**Band gaps of crystals with the spinel structure that contain sulfur**

The table lists the calculated band gaps of 10 crystals with the spinel structure that contain sulfur, obtained with PBE in VASP 6.6.1. The crystal structures were relaxed beforehand with PBEsol. The mean atomic mass follows directly from the composition and is not a result of the calculations.

```
crystal,band gap (eV),mean atomic mass (u)
Lu2CdS4,1.19,84.37
Lu2ZnS4,0.72,77.65
Lu2MgS4,1.95,71.78
In2CdS4,1.33,67.18
Cr2HgS4,0.00,61.83
ZnIn2S4,1.39,60.47
Ga2CdS4,1.48,54.30
Co2NiS4,0.00,43.54
CoNi2S4,0.00,43.51
Al2CdS4,2.59,42.09
```

Across the table, band gap does not follow mean atomic mass in any evident way.